The table lists the elastic constant C44, density, mean nearest-neighbour distance and elastic constant C13 of 12 crystals that contain sulfur, calculated at the SevenNet-l3i5+D3(BJ) level with SevenNet.

\begin{tabular}{lrrrr}
\hline
crystal & C44 (GPa) & density (g/cm³) & mean nearest-neighbour distance (Å) & C13 (GPa) \\
\hline
Bi2Te2S (R-3m) & 24.4 & 7.7 & 3.005 & 25.2 \\
WMoSe2S2 (P-6m2) & 7.7 & 7.5 & 2.473 & 17.5 \\
Cd3Hg3Se5S (P3m1) & 9.6 & 6.6 & 2.639 & 38.4 \\
HfSn3Se6S2 (P3m1) & 9.8 & 6.0 & 2.668 & 15.4 \\
Zn2Cd2TeSe2S (R3m) & 12.7 & 5.3 & 2.507 & 37.2 \\
SnSeS (P3m1) & 9.0 & 5.2 & 2.641 & 13.8 \\
MoS2 (P6\_3/mmc) & 10.0 & 5.1 & 2.403 & 16.9 \\
Cs2SI3Br3 (R3m) & 2.6 & 4.4 & 2.924 & 7.3 \\
GaInS2 (P-6m2) & 5.7 & 4.3 & 2.442 & 15.9 \\
TiSnS4 (P-3m1) & 15.6 & 4.0 & 2.500 & 18.9 \\
ScAlGa2S6 (R3) & 24.3 & 3.6 & 2.397 & 60.4 \\
Al4TeSeS2 (P3m1) & 4.9 & 3.2 & 2.442 & 9.3 \\
\hline
\end{tabular}

The elastic constant C44 ranges from 2.6 GPa for Cs2SI3Br3 to 24.4 GPa for Bi2Te2S. With some exceptions, the crystals with a higher elastic constant C44 also show a higher elastic constant C13. This tendency is not without exceptions. Although HfSn3Se6S2 has the higher elastic constant C44 (9.8 GPa against 7.7 GPa for WMoSe2S2), its elastic constant C13 of 15.4 GPa is lower than that of WMoSe2S2, 17.5 GPa.